# Overview of formation energy, density and mean nearest-neighbour distance in crystals of three elements

The table lists the formation energy, density and mean nearest-neighbour distance of 15 crystals of three elements, calculated with PET-OMat-S in UPET. Values of mean atomic mass follow from each formula and are not outputs of the calculations.

```
crystal	structure	formation energy (eV/atom)	density (g/cm³)	mean atomic mass (u)	mean nearest-neighbour distance (Å)
NbV3Se8	C2/m	-0.610	6.0	73	2.50
Si2PbC3	Imm2	0.376	6.5	50	1.95
BSbN2	R3m	0.348	6.2	40	1.74
NbSiC2	P-4m2	0.204	4.8	36	1.97
Zn5TeSe4	I-4m2	-0.652	5.2	77	2.51
LiCdN	half-Heusler	-0.001	5.7	44	2.33
MgGeAs2	Pna2_1	-0.260	4.0	62	2.50
NbW2Mo2	Fmm2	-0.036	13.2	130	2.74
Ga2CoCu	Pmn2_1	-0.121	8.3	65	2.51
In2SbAs	R-3m	0.000	6.7	107	2.92
TiTaSi4	Amm2	-0.435	6.4	57	2.52
VBrN	Cmmm	-0.395	5.3	48	2.12
LiPd2Sb	Heusler	-0.613	8.8	85	2.76
ZnBC	P-6m2	0.267	4.9	29	1.95
TaSi4C5	P3m1	-0.106	5.2	35	1.92
```

The mean nearest-neighbour distance ranges from 1.74 Å for BSbN2 to 2.92 Å for In2SbAs. Crystals with a larger mean nearest-neighbour distance mostly have a higher mean atomic mass as well, though not without exception.

Against this tendency, TiTaSi4 combines a larger mean nearest-neighbour distance than NbV3Se8 (2.52 Å against 2.50 Å) with a mean atomic mass that is lower (57 u against 73 u). Almost the same mean nearest-neighbour distance (2.74 Å for NbW2Mo2, 2.76 Å for LiPd2Sb) goes with a clearly different mean atomic mass (130 u against 85 u).